We consider 8 crystals of two elements. For each of them, Fermi velocity, density of states near the Fermi level and density were calculated with HISS, using the unnamed plane-wave code.

| crystal | mean Fermi velocity (×10⁵ m/s) | DOS within 0.2 eV of the Fermi level (states/eV per atom) | density (g/cm³) |
|---|---|---|---|
| TaP (rock salt) | 8.194 | 0.6 | 11.20 |
| VW3 (Fm-3m) | 8.521 | 0.3 | 16.68 |
| GaP (rock salt) | 8.712 | 0.4 | 5.08 |
| TaAs (rock salt) | 7.633 | 0.6 | 12.11 |
| GaAs (rock salt) | 10.112 | 0.5 | 6.45 |
| GaSb (rock salt) | 12.805 | 0.5 | 6.83 |
| Pt3Rh (Cu3Au type) | 4.066 | 1.2 | 19.58 |
| GaBi (rock salt) | 13.946 | 0.5 | 9.00 |

Look at the column for the density. Its largest entry, 19.58 g/cm³, is that of Pt3Rh. Its smallest entry, 5.08 g/cm³, is that of GaP. There is a general trend between the Fermi velocity and the density. It is not strict, but a higher Fermi velocity mostly means a lower density. An exception to the trend: GaBi has a higher Fermi velocity than GaP (13.946 ×10⁵ m/s against 8.712 ×10⁵ m/s), but a higher density (9.00 g/cm³ against 5.08 g/cm³).